Below you will find 10 point defects in crystals that contain cobalt. Their distance to the site's neighbours and change in volume per atom were computed with PBEsol in the unnamed plane-wave code.

| crystal | crystal structure | defect | mean distance to neighbours (Å) | change in volume (%) |
|---|---|---|---|---|
| Co2SiGe | P2_1 | 25% Sb | 2.703 | 5.8 |
| MnCo2Si | Heusler | Sb-doped, cell of 32 atoms | 2.506 | 2.7 |
| Co2NiS4 | spinel | Pt-doped, cell of 28 atoms | 2.349 | 2.4 |
| CoNiSiGe | Pmn2_1 | 12.5% Ga | 2.603 | 2.1 |
| BaCo2Ge2 | I4/mmm | 10% Zn | 2.424 | 1.4 |
| HfTiCo2Sb2 | R3m | 25% Sc | 2.619 | 1.3 |
| Ti4Co7Ge6 | Im-3m | 7.14% Ru | 2.432 | 1.2 |
| La3Co4Sn13 | Pm-3n | Al-doped, cell of 40 atoms | 3.197 | -0.6 |
| CeCo2Si2 | I4/mmm | Y-doped, cell of 25 atoms | 3.057 | -0.6 |
| MnCo3O4 | Cmmm | N-doped, cell of 24 atoms | 1.886 | -4.9 |

Al-doped La3Co4Sn13 comes out on top in distance to the site's neighbours, at 3.197 Å, while N-doped MnCo3O4 sits at the bottom with 1.886 Å. Sorting by change in volume per atom does not bring any clear order into distance to the site's neighbours for this set.